# Calculated mean nearest-neighbour distance and surface energy of films with (11-20) faces that contain oxygen

The 14 films with (11-20) faces that contain oxygen in the table below are compared by their mean nearest-neighbour distance and surface energy, which were computed with MACE 0.3.16 at the MACE-MPA-0 level.

| crystal | crystal structure | film | mean nearest-neighbour distance (Å) | surface energy (J/m²) |
|---|---|---|---|---|
| LaAgO2(11-20) | R-3m | 5.8 Å | 2.13 | 0.768 |
| YCuO2(11-20) | R-3m | 3.5 Å | 1.90 | 0.747 |
| TiAlO3(11-20) | R3c | 9.8 Å | 1.87 | 1.202 |
| LaErO3(11-20) | P3m1 | 3.8 Å | 2.16 | 0.922 |
| MgSiO3(11-20) | R-3 | 7.2 Å | 1.78 | 1.276 |
| SrCaO2(11-20) | P-6m2 | 6.8 Å | 2.30 | 0.950 |
| MgZnO2(11-20) | P3m1 | 8.2 Å | 1.95 | 1.139 |
| AlAuO2(11-20) | P6_3/mmc | 7.3 Å | 1.92 | 1.154 |
| Ag2O(11-20) | CdI2 type | 7.7 Å | 2.29 | 0.790 |
| LiTaO3(11-20) | R3c | 7.8 Å | 1.91 | 1.219 |
| Al2O3(11-20) | R-3c | 7.2 Å | 1.83 | 1.812 |
| InBiO3(11-20) | R3c | 8.8 Å | 2.16 | 0.844 |
| MgZnCdO3(11-20) | P3m1 | 4.6 Å | 1.96 | 1.243 |
| MgO2(11-20) | R-3m | 6.3 Å | 1.67 | 1.337 |

In most cases, the crystals with a larger mean nearest-neighbour distance are the ones whose surface energy is lower, so the two properties tend to change in opposite directions. Not all crystals fit this pattern, as the case of SrCaO2(11-20) and YCuO2(11-20) shows: the mean nearest-neighbour distance of SrCaO2(11-20) is larger (2.30 Å against 1.90 Å), while its surface energy is higher (0.950 J/m² against 0.747 J/m²).

In terms of mean nearest-neighbour distance, YCuO2(11-20) and LiTaO3(11-20) are almost the same (1.90 Å against 1.91 Å), whereas their surface energy is clearly different (0.747 J/m² against 1.219 J/m²). The two ends of the range of mean nearest-neighbour distance are SrCaO2(11-20), with the largest mean nearest-neighbour distance of 2.30 Å, and MgO2(11-20), with the smallest mean nearest-neighbour distance of 1.67 Å.